**Table of effective electron mass, band gap, density and volume per atom for crystals of four elements**

This table holds 18 crystals of four elements. For each one it gives the effective electron mass, band gap, density and volume per atom, as calculated with r2SCAN in the unnamed code.

| crystal | electron mass (mₑ) | band gap (eV) | density (g/cm³) | volume per atom (Å³) |
|---|---|---|---|---|
| La2MgHfO6 (R-3) | 2.56 | 4.854 | 7.33 | 13.07 |
| La2ScAl3O9 (P-3m1) | 0.91 | 2.460 | 5.83 | 10.40 |
| KLuZr2O6 (Pmm2) | 0.51 | 4.245 | 5.58 | 14.65 |
| K3NaTe2O8 (P-3m1) | 0.57 | 3.302 | 3.58 | 17.34 |
| LuAgSeS (I4_1md) | 0.24 | 1.261 | 7.33 | 22.32 |
| Sc4AlGaAs6 (P3m1) | 0.15 | 1.248 | 3.80 | 26.46 |
| ScAl2GaO6 (R3) | 0.50 | 5.301 | 4.61 | 9.54 |
| B3PC6N2 (P1) | 0.43 | 2.018 | 3.40 | 6.66 |
| Al2GaIn3N6 (P31m) | 0.15 | 1.178 | 5.84 | 13.09 |
| Al2Ga2InN5 (Imm2) | 0.22 | 1.918 | 5.35 | 11.73 |
| YGaBN3 (P3m1) | 0.24 | 1.971 | 5.04 | 11.61 |
| LaYSi2O7 (C2) | 0.61 | 5.323 | 4.35 | 13.74 |
| Lu2MgHfO6 (R3) | 0.47 | 5.174 | 8.68 | 12.42 |
| HfSiGe2O8 (Cmm2) | 0.37 | 3.108 | 6.83 | 9.72 |
| LuYAl2O6 (I-42m) | 0.67 | 4.365 | 6.93 | 9.92 |
| SiGe4SnN8 (R3m) | 0.40 | 2.060 | 6.41 | 10.16 |
| Y2ScInN4 (R3m) | 0.40 | 1.222 | 6.14 | 13.30 |
| CsBa2AsBr2 (P-6m2) | 0.35 | 1.358 | 4.29 | 41.43 |

As a rule, the band gap is larger where the effective electron mass is larger. The rule does not always hold. Among the departures from this tendency is La2ScAl3O9. Its effective electron mass of 0.91 mₑ exceeds the 0.47 mₑ of Lu2MgHfO6, whereas its band gap (2.460 eV) is smaller than the 5.174 eV found for Lu2MgHfO6. Split the table in two. The 3 crystals that contain lanthanum have a mean effective electron mass of 1.36 mₑ. The remaining ones average 0.38 mₑ. Some of these crystals exist only on paper. Calculations like these do not show which ones can be made.